For 7 sulfur vacancies in crystals that contain sulfur, gap between filled and empty levels, outward shift of the neighbours and maximum shift of a host atom were calculated with PBEsol, using SIESTA. The results are tabulated below.

```
crystal,crystal structure,defect,gap between filled and empty levels (eV),mean outward shift of neighbours (Å),max. shift of a host atom (Å)
ZnS,wurtzite,"S vacancy, cell of 35 atoms",2.4,-0.319,0.6
MgZn3S4,P3m1,"S vacancy (site 3 of 4), +1% biaxial strain in the (0001) plane, cell of 31 atoms",2.1,-0.220,0.8
Zn3BeSeS3,R3m,"S vacancy (next to 3 Be and 1 Zn), cell of 31 atoms",1.2,-0.069,0.8
Sb2S3,–,"S vacancy (3-fold site), sheet, cell of 29 atoms",0.8,-0.168,0.5
ZrSn2S6,–,"S vacancy (next to 2 Sn and 1 Zr), sheet, cell of 26 atoms",0.5,0.116,0.5
CaS,I4/mmm,"S vacancy, −1.5% biaxial strain in the (001) plane, cell of 31 atoms",0.2,-0.020,0.0
PbS,rock salt,"S vacancy, cell of 31 atoms",0.0,-0.070,0.1
```

The S vacancy in ZrSn2S6 has the largest outward shift of the neighbours, 0.116 Å. The S vacancy in ZnS has the smallest, -0.319 Å. Outward shift of the neighbours and gap between filled and empty levels tend to move in opposite directions: where outward shift of the neighbours is larger, gap between filled and empty levels is usually smaller. The S vacancy in ZrSn2S6 and the S vacancy in PbS go against this tendency. The S vacancy in ZrSn2S6 has the larger outward shift of the neighbours (0.116 Å against -0.070 Å), yet its gap between filled and empty levels is larger: 0.5 eV against 0.0 eV.